## Calculated gap between filled and empty levels and maximum shift of a host atom for point defects in crystals that contain barium

This entry covers 6 point defects in crystals that contain barium. Their gap between filled and empty levels and maximum shift of a host atom come from r2SCAN calculations run in VASP 6.6.1.

| crystal | crystal structure | defect | gap between filled and empty levels (eV) | max. shift of a host atom (Å) |
|---|---|---|---|---|
| BaClF | P4/nmm | Ba interstitial, cell of 25 atoms | 0.3 | 2.1 |
| BaBr2 | Pnma | Ba vacancy, cell of 23 atoms | 2.0 | 1.8 |
| BaI2 | P-62m | Ba vacancy (site 1 of 2), cell of 26 atoms | 0.0 | 0.3 |
| Ba2ZnN2 | I4/mmm | Ba interstitial, cell of 26 atoms | 0.0 | 0.6 |
| BaCl2 | Pnma | Ba vacancy, cell of 23 atoms | 2.5 | 2.2 |
| BaAgAs | P6_3/mmc | Ag vacancy, cell of 23 atoms | 0.0 | 0.1 |

Crystals with a larger gap between filled and empty levels mostly have a larger maximum shift of a host atom as well. The Ba vacancy in BaBr2 does not fit this tendency. Its gap between filled and empty levels is larger than that of the Ba interstitial in BaClF (2.0 eV against 0.3 eV), yet its maximum shift of a host atom is smaller (1.8 Å against 2.1 Å).